Log entry: formation energy, density and volume per atom of crystals that contain magnesium

The table holds 12 crystals that contain magnesium with their formation energy, density and volume per atom, all calculated with SevenNet-l3i5 using SevenNet.

| crystal | structure | formation energy (eV/atom) | density (g/cm³) | volume per atom (Å³) |
|---|---|---|---|---|
| KNaMgF4 | I4mm | -3.12 | 2.68 | 14.371 |
| Mg2SiO4 | Pnma | -2.81 | 3.12 | 10.711 |
| Mg2GeSnO6 | Pm | -1.91 | 4.75 | 11.743 |
| MgZn2CdO4 | P1 | -1.61 | 5.13 | 13.411 |
| Mg2InPO2 | I4/mmm | -1.53 | 4.21 | 14.898 |
| MgZn2Cd2O5 | Cm | -1.48 | 5.44 | 14.028 |
| MgGe3O4 | P2_1/m | -1.41 | 4.70 | 13.536 |
| Mg2Zn2Cd2S5O | Cm | -1.03 | 3.80 | 21.136 |
| Mg3P2 | P-3m1 | -0.63 | 2.29 | 19.576 |
| Li2MgSn | Heusler | -0.32 | 3.51 | 18.575 |
| Li3Mg2In2Ni | P-4m2 | -0.24 | 4.25 | 17.468 |
| MgAlCuAs2 | Pmmm | -0.01 | 3.93 | 22.372 |

I get the smallest volume per atom for Mg2SiO4 (10.711 Å³) and the largest volume per atom for MgAlCuAs2 (22.372 Å³). As a rough rule, a larger volume per atom comes with a higher formation energy in these crystals.

I note KNaMgF4 as an exception. Against MgZn2CdO4, it has the larger volume per atom (14.371 Å³ against 13.411 Å³), while its formation energy is lower (-3.12 eV/atom against -1.61 eV/atom). Mg2Zn2Cd2S5O and Li3Mg2In2Ni likewise do not fit. I get a larger volume per atom for Mg2Zn2Cd2S5O (21.136 Å³) than for Li3Mg2In2Ni (17.468 Å³), and still the formation energy of Mg2Zn2Cd2S5O (-1.03 eV/atom) is lower than that of Li3Mg2In2Ni (-0.24 eV/atom).